### Debye temperature, mean nearest-neighbour distance and estimated Vickers hardness of crystals that contain arsenic

For 13 crystals that contain arsenic the calculated Debye temperature, mean nearest-neighbour distance and estimated Vickers hardness are given below. The calculations used PBEsol and were run in the unnamed code.

```json
[
  {"crystal": "Ga6AsPN4", "structure": "P3m1", "elastic Debye temperature (K)": 467.9, "mean nearest-neighbour distance (Å)": 2.0332, "estimated Vickers hardness (GPa)": 10},
  {"crystal": "Ga3In2AsN4", "structure": "P1", "elastic Debye temperature (K)": 428.2, "mean nearest-neighbour distance (Å)": 2.0485, "estimated Vickers hardness (GPa)": 10},
  {"crystal": "GaIn3As2N2", "structure": "P-4m2", "elastic Debye temperature (K)": 248.2, "mean nearest-neighbour distance (Å)": 2.2690, "estimated Vickers hardness (GPa)": 4},
  {"crystal": "Ga3AsP2", "structure": "Imm2", "elastic Debye temperature (K)": 394.8, "mean nearest-neighbour distance (Å)": 2.3680, "estimated Vickers hardness (GPa)": 8},
  {"crystal": "AlGa2AsP2", "structure": "P3m1", "elastic Debye temperature (K)": 412.7, "mean nearest-neighbour distance (Å)": 2.3720, "estimated Vickers hardness (GPa)": 7},
  {"crystal": "Ga4B2Sb3As3", "structure": "P3m1", "elastic Debye temperature (K)": 285.3, "mean nearest-neighbour distance (Å)": 2.3785, "estimated Vickers hardness (GPa)": 5},
  {"crystal": "Al5GaAs3P3", "structure": "Cm", "elastic Debye temperature (K)": 427.7, "mean nearest-neighbour distance (Å)": 2.3900, "estimated Vickers hardness (GPa)": 7},
  {"crystal": "Ga2InAs3", "structure": "P6_3mc", "elastic Debye temperature (K)": 286.6, "mean nearest-neighbour distance (Å)": 2.4823, "estimated Vickers hardness (GPa)": 5},
  {"crystal": "Al2Ga4Sb3As3", "structure": "P3m1", "elastic Debye temperature (K)": 293.1, "mean nearest-neighbour distance (Å)": 2.5134, "estimated Vickers hardness (GPa)": 5},
  {"crystal": "In5As2P3", "structure": "Imm2", "elastic Debye temperature (K)": 269.3, "mean nearest-neighbour distance (Å)": 2.5618, "estimated Vickers hardness (GPa)": 5},
  {"crystal": "AlGaIn2Sb3As", "structure": "Cm", "elastic Debye temperature (K)": 236.1, "mean nearest-neighbour distance (Å)": 2.5994, "estimated Vickers hardness (GPa)": 4},
  {"crystal": "In6SbAs3P2", "structure": "P3m1", "elastic Debye temperature (K)": 236.6, "mean nearest-neighbour distance (Å)": 2.6104, "estimated Vickers hardness (GPa)": 4},
  {"crystal": "In7Sb6As", "structure": "R3m", "elastic Debye temperature (K)": 198.0, "mean nearest-neighbour distance (Å)": 2.7799, "estimated Vickers hardness (GPa)": 3}
]
```

The largest mean nearest-neighbour distance in the table belongs to In7Sb6As (2.7799 Å), the smallest to Ga6AsPN4 (2.0332 Å). Crystals with a higher Debye temperature tend to have a smaller mean nearest-neighbour distance, though not in every case. The tendency does not hold for Al5GaAs3P3 and GaIn3As2N2. Although Al5GaAs3P3 has the higher Debye temperature, 427.7 K compared with 248.2 K, its mean nearest-neighbour distance of 2.3900 Å is larger than the 2.2690 Å of GaIn3As2N2. The same kind of departure appears for Al2Ga4Sb3As3 and Ga4B2Sb3As3. Here Al2Ga4Sb3As3 reaches a higher Debye temperature, 293.1 K as opposed to 285.3 K, and still its mean nearest-neighbour distance is larger, at 2.5134 Å compared with 2.3785 Å for Ga4B2Sb3As3.